## Exercise: gap between filled and empty levels, maximum shift of a host atom and defect formation energy for a set of point defects in crystals that contain oxygen

For this exercise we take 10 point defects in crystals that contain oxygen and tabulate their gap between filled and empty levels, maximum shift of a host atom and defect formation energy. Every value was calculated with PBEsol, using SIESTA.

```
crystal  crystal structure                                                                              defect  gap between filled and empty levels (eV)  max. shift of a host atom (Å)  defect formation energy (eV)
SiO2                  C2/c                                           O vacancy (site 3 of 5), cell of 23 atoms                                      4.85                            0.3                         5.650
ZrSiO4               F-43m                                                         O vacancy, cell of 23 atoms                                      3.33                            0.3                         5.896
MgZnO2                 R3m                                 O vacancy (next to 3 Mg and 1 Zn), cell of 27 atoms                                      2.02                            0.3                         5.653
SnSiO4                Cmmm  O vacancy (3-fold site), +0.8% biaxial strain in the (001) plane, cell of 23 atoms                                      2.01                            0.3                         3.671
TaNbO5                C2/m                                                 Nb-on-Ta antisite, cell of 28 atoms                                      1.55                            0.0                         0.757
MgZn2O3               P3m1                                           O vacancy (site 5 of 6), cell of 35 atoms                                      1.30                            0.2                         4.853
ZrHfO4               P-4m2            Zr interstitial, −1% biaxial strain in the (001) plane, cell of 25 atoms                                      1.12                            0.2                         3.458
WMoO6                 P4mm                                                  Mo-on-W antisite, cell of 32 atoms                                      0.02                            0.0                         0.956
LiO                  P-62m                                                   Li interstitial, cell of 37 atoms                                      0.00                            0.3                         0.174
ZnCdO2                 R3m                                                   Zn interstitial, cell of 29 atoms                                      0.00                            1.9                         1.018
```

At one end of the range of defect formation energies stands the O vacancy in ZrSiO4, with 5.896 eV. At the other end is the Li interstitial in LiO, with 0.174 eV. The defect formation energy and the gap between filled and empty levels broadly rise together: the crystals with a higher defect formation energy are, for the most part, those with a larger gap between filled and empty levels. Compare the Zr interstitial in ZrHfO4 with the Nb-on-Ta antisite in TaNbO5. The defect formation energy of the Zr interstitial in ZrHfO4 is higher (3.458 eV against 0.757 eV), while its gap between filled and empty levels is smaller (1.12 eV against 1.55 eV). A near match in defect formation energy between the O vacancy in SiO2 and the O vacancy in MgZnO2 (5.650 eV against 5.653 eV) does not carry over to the gap between filled and empty levels, which is 4.85 eV for the O vacancy in SiO2 and 2.02 eV for the O vacancy in MgZnO2.

All defects are taken as neutral, with energies referred to atoms exchanged with the pure elements.